# Crystals that contain tantalum: minimum optical phonon frequency, bulk modulus and elastic constant C11

Each of the 20 crystals that contain tantalum in the table was calculated with PET-OMat-S in UPET, and the rows give the resulting minimum optical phonon frequency, bulk modulus and elastic constant C11.

| crystal | structure | min. optical phonon at Γ (cm⁻¹) | bulk modulus (GPa) | C11 (GPa) |
|---|---|---|---|---|
| SrTaSeO2 | P4/mmm | -116 | 114.63 | 288.6 |
| Ta2NbVSi2 | P3m1 | 40 | 159.11 | 217.5 |
| Ta3NbCo8 | P3m1 | 44 | 210.24 | 372.6 |
| Zr2TaSiC2 | P3m1 | 56 | 185.03 | 321.2 |
| TaAl10Cu | R-3 | 60 | 91.50 | 130.9 |
| ZrTaNb2N4 | P4mm | 65 | 281.39 | 459.3 |
| TaCrAlC | P6_3mc | 67 | 159.43 | 297.2 |
| Ta6ZnNi | Pm-3 | 76 | 178.72 | 359.3 |
| Ta4NbC5 | R-3m | 78 | 310.41 | 531.1 |
| MgTaPt2 | P4/mmm | 86 | 153.36 | 272.3 |
| TiTa2CN2 | P-3m1 | 86 | 283.96 | 453.8 |
| ScTaPd6 | P4/mmm | 99 | 164.13 | 250.4 |
| TaMoB4 | P-6m2 | 102 | 286.54 | 532.3 |
| Ta2VC3 | P-6 | 111 | 246.95 | 317.9 |
| TaVC2 | R3m | 116 | 198.87 | 280.4 |
| TaVGe2 | R-3m | 117 | 140.36 | 195.7 |
| ZrTaN2 | P-3m1 | 120 | 260.55 | 401.0 |
| ZrTaSiC | R3m | 133 | 166.43 | 250.5 |
| TaMoSi3Ge | P4mm | 137 | 177.77 | 290.2 |
| TaCoSn | half-Heusler | 173 | 166.18 | 302.6 |

As a rule, where the bulk modulus is higher, the elastic constant C11 is higher too. ScTaPd6 and SrTaSeO2 go against this tendency: ScTaPd6 has the higher bulk modulus (164.13 GPa against 114.63 GPa), yet its elastic constant C11 is lower, 250.4 GPa against 288.6 GPa. Another case of this kind involves TaVC2 and TaCoSn. Although TaVC2 has the higher bulk modulus of the two, 198.87 GPa compared with 166.18 GPa, its elastic constant C11 of 280.4 GPa is lower than the value of 302.6 GPa found for TaCoSn. Splitting the table into the 3 crystals that contain nitrogen and the rest gives mean bulk modulus values of 275.30 GPa and 182.92 GPa. By convention, the table gives imaginary phonon frequencies as negative values. A structure with an imaginary frequency is not stable in the form in which it was computed. Calculations of this kind do not show whether all of these crystals can be made, and some of them exist only on paper.